**Calculated volume per atom and band gap for crystals of space group C2/m that contain sulfur**

This file holds volume per atom and band gap for 10 crystals of space group C2/m that contain sulfur. The values come from optB88-vdW calculations run in CP2K. Note on mean atomic mass: it is derived from the formula alone.

```
crystal	volume per atom (Å³)	mean atomic mass (u)	band gap (eV)
TaPt2S6	19.63	84.83	0.00
ReMoS4	18.26	68.40	0.00
Zr2PtSnS8	22.08	62.73	0.52
Hf2SnS6	22.93	74.23	0.53
PtSnS4	21.46	73.67	0.61
Pt3SnS8	20.16	80.04	0.70
Hf3Se2S4	23.41	91.29	0.79
SnPS3	25.88	49.17	0.94
PdSiS3	20.91	46.14	0.97
Cs2PdPt2S4	27.01	98.96	1.09
```

The table shows a trend. Where the band gap is larger, the volume per atom is mostly larger. One exception is Pt3SnS8. It has a larger band gap than Zr2PtSnS8 (0.70 eV against 0.52 eV), but its volume per atom is smaller (20.16 Å³ against 22.08 Å³).